Crystals of three elements, calculated Young's modulus, transverse speed of sound and net spin moment per atom

Each row gives Young's modulus, transverse speed of sound and net spin moment per atom for one of 6 crystals of three elements. The values come from PBE calculations in VASP 6.6.1.

\begin{tabular}{lrrr}
\hline
crystal & Young's modulus (GPa) & transverse speed of sound (km/s) & net moment per atom (μB) \\
\hline
MgCo2O3 (P3m1) & 73.8 & 2.44 & 1.00 \\
SrCo3O4 (Pm-3m) & 75.2 & 2.15 & 1.12 \\
Al2CuO4 (spinel) & 117.6 & 3.09 & 0.14 \\
InFeCo2 (Heusler) & 169.6 & 2.67 & 1.28 \\
FeRu2Pb (Heusler) & 184.6 & 2.37 & 1.06 \\
CoNiCu (I4mm) & 204.8 & 2.97 & 0.74 \\
\hline
\end{tabular}

Al2CuO4 has the highest transverse speed of sound in the table, at 3.09 km/s. SrCo3O4 has the lowest, at 2.15 km/s. Where the transverse speed of sound is higher, the net spin moment per atom is mostly smaller. InFeCo2 and FeRu2Pb go against this tendency. InFeCo2 has the higher transverse speed of sound of the two (2.67 km/s against 2.37 km/s). Yet its net spin moment per atom is larger: 1.28 μB against 1.06 μB.